### Carbon vacancies: defect formation energy and maximum shift of a host atom

Calculations with PBEsol in Quantum ESPRESSO gave the defect formation energy and maximum shift of a host atom of the 11 carbon vacancies listed here.

| crystal | crystal structure | defect | defect formation energy (eV) | max. shift of a host atom (Å) |
|---|---|---|---|---|
| Ti4CN3 | P-3m1 | C vacancy, cell of 31 atoms | 1.856 | 0.056 |
| ZrHfC2 | R-3m | C vacancy (next to 6 Zr), cell of 31 atoms | 1.325 | 0.070 |
| Zr2CN | R-3m | C vacancy, cell of 27 atoms | 1.498 | 0.095 |
| ZrHf2CN2 | Imm2 | C vacancy, cell of 29 atoms | 1.835 | 0.091 |
| Ti2CO | R-3m | C vacancy, cell of 27 atoms | 2.447 | 0.089 |
| GeC3 | P-4m2 | C vacancy (next to 2 C), cell of 31 atoms | -0.509 | 0.330 |
| Zr3CN | R3c | C vacancy, cell of 29 atoms | 1.667 | 0.083 |
| ZrNbCN | P4/mmm | C vacancy, cell of 31 atoms | 0.243 | 0.127 |
| Nb6CN2 | P-3m1 | C vacancy, cell of 35 atoms | 3.007 | 0.029 |
| Zr2AlC | P6_3/mmc | C vacancy, cell of 31 atoms | 2.968 | 0.063 |
| Ti2InC | P6_3/mmc | C vacancy, cell of 31 atoms | 3.407 | 0.076 |

At 3.407 eV, the C vacancy in Ti2InC showed the highest defect formation energy of the table. The C vacancy in GeC3 showed the lowest defect formation energy, at -0.509 eV. Maximum shift of a host atom and defect formation energy tended to move in opposite directions: where the maximum shift of a host atom was larger, the defect formation energy was mostly lower. Against this tendency, the defect formation energy of the C vacancy in ZrHf2CN2 (1.835 eV) was higher than that of the C vacancy in ZrHfC2 (1.325 eV), even though its maximum shift of a host atom was larger (0.091 Å against 0.070 Å). The 3 crystals that contain titanium had a mean defect formation energy of 2.570 eV, the others one of 1.504 eV.

Each defect was neutral, and its energy was calculated for atoms exchanged with the pure elements.